The density of states near the Fermi level and work function shown here for 13 films that contain silicon were obtained by calculation, with LDA as the method and CP2K as the program. The structures used here were not relaxed with the same method. They had been relaxed earlier with PBEsol.

```
crystal          crystal structure                     film  DOS within 0.2 eV of the Fermi level (states/eV per atom)  work function (eV)
CaSi(100)                     Cmcm                    4.5 Å                                                       1.21                 2.9
Zr2Si(100)                  I4/mcm                    9.8 Å                                                       0.79                 3.1
TiMoSi2(100)                  Imm2                    9.2 Å                                                       0.55                 4.1
ZrTiSi2(010)                P2_1/m                    3.7 Å                                                       0.74                 4.3
TiSi2(100)                    Cmcm                    7.0 Å                                                       0.58                 4.5
Ni2SiGe(010)                Pmc2_1                   11.2 Å                                                       0.50                 4.5
TiCoNiSi2(100)               I-4m2                    7.1 Å                                                       0.85                 4.6
SiGe2C(100)                 Pmn2_1                    7.7 Å                                                       0.29                 4.7
Al2Ni9Si16(311)                  –  15 Å, Al at the surface                                                       0.33                 4.8
VSiC2(11-20)                  P3m1                    4.7 Å                                                       0.39                 4.9
Si3C(11-20)                    R3m                    6.6 Å                                                       0.33                 4.9
Si3GeC2(100)                 I-4m2                    4.9 Å                                                       0.30                 5.0
CoSi2(110)                fluorite                    5.6 Å                                                       0.50                 5.1
```

The highest density of states near the Fermi level in the table belongs to CaSi(100), at 1.21 states/eV per atom, and the lowest to SiGe2C(100), at 0.29 states/eV per atom. If we compare the density of states near the Fermi level with the work function, the one generally rises as the other falls, though not in every case.

The tendency does not always hold. For CoSi2(110) the density of states near the Fermi level is 0.50 states/eV per atom, for SiGe2C(100) it is 0.29 states/eV per atom. The work function of CoSi2(110) is 5.1 eV, which is larger than the 4.7 eV of SiGe2C(100). The 4 crystals that contain carbon have a mean density of states near the Fermi level of 0.33 states/eV per atom, the others one of 0.67 states/eV per atom.